Here we have 19 crystals with the wurtzite structure, and for each one the table lists the density, band gap and lattice parameter a, which we calculated with revPBE in SIESTA 5.4.2. It helps to remember that revPBE tends to give slightly larger volumes than measured, so the densities are slightly low.

| crystal | density (g/cm³) | band gap (eV) | a (Å) |
|---|---|---|---|
| SiC | 3.125 | 2.4 | 3.1068 |
| AlN | 3.170 | 4.1 | 3.1376 |
| BN | 3.425 | 5.4 | 2.5615 |
| AlAs | 3.508 | 1.8 | 4.0774 |
| MgTe | 3.539 | 2.5 | 4.6641 |
| ZnS | 3.813 | 2.2 | 3.9140 |
| AlSb | 3.995 | 1.0 | 4.4278 |
| BeSe | 4.124 | 3.9 | 3.6693 |
| SiSn | 4.241 | 0.2 | 4.3210 |
| InP | 4.416 | 0.5 | 4.2570 |
| BeTe | 4.931 | 3.0 | 4.0011 |
| VN | 4.936 | 0.0 | 3.0277 |
| ZnO | 5.393 | 1.1 | 3.3031 |
| GaN | 5.743 | 1.7 | 3.2505 |
| InN | 6.385 | 0.0 | 3.6307 |
| NbN | 6.622 | 0.0 | 3.2003 |
| MoN | 7.577 | 0.0 | 2.9816 |
| HgO | 9.592 | 0.0 | 3.8159 |
| HfN | 10.591 | 0.0 | 3.4946 |

So here the lattice parameter a doesn't follow the density in any obvious way.